Table of lattice thermal conductivity at 300 K, Poisson's ratio and longitudinal speed of sound for crystals of space group Imm2

Calculated values of lattice thermal conductivity at 300 K, Poisson's ratio and longitudinal speed of sound are tabulated for 7 crystals of space group Imm2. The method is PBEsol and the program VASP 6.6.1.

```
crystal    lattice thermal conductivity at 300 K (W/(m K))  Poisson's ratio  longitudinal speed of sound (km/s)
Si9Sn                                                   33            0.236                                 7.4
Ga3Sb2P                                                 18            0.248                                 4.6
Si9Pb                                                   25            0.251                                 6.5
Al2InP3                                                 29            0.282                                 6.4
Al3AsPN                                                 20            0.289                                 7.2
ZnCdHgTe3                                                2            0.335                                 3.2
Cd3TeSeS                                                 4            0.365                                 3.6
```

At 0.365, the Poisson's ratio of Cd3TeSeS is the highest in the table. That of Si9Sn, 0.236, is the lowest. Where the lattice thermal conductivity at 300 K is higher, the Poisson's ratio is mostly lower. The tendency does not hold for Al2InP3 and Ga3Sb2P. Although Al2InP3 has the higher lattice thermal conductivity at 300 K of the two (29 W/(m K), 18 W/(m K)), its Poisson's ratio of 0.282 is higher than the 0.248 of Ga3Sb2P.